### Table of shear modulus, longitudinal speed of sound and elastic constant C11 for crystals that contain carbon

The table lists the shear modulus, longitudinal speed of sound and elastic constant C11 of 14 crystals that contain carbon, calculated with PBEsol in the unnamed plane-wave code.

| crystal | structure | shear modulus (GPa) | longitudinal speed of sound (km/s) | C11 (GPa) |
|---|---|---|---|---|
| HfTaAlC | P-6m2 | 120 | 5.5 | 336.63 |
| Ta5NbC3 | P31m | 144 | 5.7 | 484.07 |
| HfSiC2 | P6_3mc | 57 | 5.8 | 290.38 |
| Ta2VWC2 | P3m1 | 140 | 5.8 | 497.74 |
| YHfC2 | R-3m | 116 | 6.2 | 325.71 |
| TaAlMoC | P-6m2 | 131 | 6.3 | 361.08 |
| HfTa3C4 | Pm-3m | 235 | 6.7 | 738.73 |
| Ta2NbCN2 | P3m1 | 217 | 7.0 | 609.09 |
| TiAl2Mo3C2 | P3m1 | 128 | 7.4 | 347.77 |
| Ti3Mo3C2O4 | P-3m1 | 141 | 8.0 | 459.24 |
| Zr3C2N | I4/mmm | 183 | 8.4 | 482.49 |
| TiNb2CN2 | P3m1 | 165 | 8.5 | 522.94 |
| Ti4CN3 | P4/mmm | 208 | 10.3 | 556.05 |
| Si4GeC5 | I-4m2 | 178 | 10.9 | 487.68 |

On the whole, the shear modulus rose with the elastic constant C11, though not in every case. One exception was Ta2VWC2: its elastic constant C11 was higher than that of Zr3C2N (497.74 GPa against 482.49 GPa), yet its shear modulus was lower (140 GPa against 183 GPa). The lowest shear modulus in the table belonged to HfSiC2 (57 GPa), the highest to HfTa3C4 (235 GPa).